## Mean nearest-neighbour distance and density for a set of crystals that contain barium

Here are calculated values for 12 crystals that contain barium, covering mean nearest-neighbour distance and density, obtained with PET-MAD-S 1.6+D3(BJ) using UPET 0.3.1. The mean atomic mass is included for reference and follows from the formula, not from any calculation.

| crystal | mean nearest-neighbour distance (Å) | density (g/cm³) | mean atomic mass (u) |
|---|---|---|---|
| Ba3Na3BiP2 (P-6) | 3.170 | 4.537 | 83.5 |
| BaCl2 (fluorite) | 3.161 | 3.556 | 69.4 |
| BaCl2 (P-62m) | 3.141 | 3.982 | 69.4 |
| BaClF (P4/nmm) | 2.830 | 4.592 | 63.9 |
| Ba2Cd2BiAsF2 (P4mm) | 2.736 | 6.914 | 102.7 |
| BaZnBiF (P4/nmm) | 2.726 | 7.285 | 107.7 |
| Ba2TiPbO6 (Fm-3m) | 2.176 | 7.372 | 62.6 |
| Ba2CaMoO6 (Fm-3m) | 2.159 | 5.772 | 50.7 |
| Ba2TiSnO6 (Pmm2) | 2.131 | 6.645 | 53.7 |
| BaTiO3 (Amm2) | 2.065 | 6.038 | 46.6 |
| BaSrH3Se6N (P-62c) | 1.893 | 4.387 | 59.7 |
| BaSr3H6Se12N2 (P-6) | 1.887 | 4.365 | 57.6 |

Of all the entries, Ba3Na3BiP2 shows the largest mean nearest-neighbour distance (3.170 Å) and BaSr3H6Se12N2 the smallest (1.887 Å). Crystals with a higher mean atomic mass tend to have a larger mean nearest-neighbour distance as well, though the trend is not strict. One pair that goes against the trend is BaZnBiF and BaCl2 (fluorite). The mean atomic mass is 107.7 u for BaZnBiF and 69.4 u for BaCl2 (fluorite), while the mean nearest-neighbour distance is 2.726 Å and 3.161 Å, so the mean nearest-neighbour distance of BaZnBiF is smaller despite its higher mean atomic mass.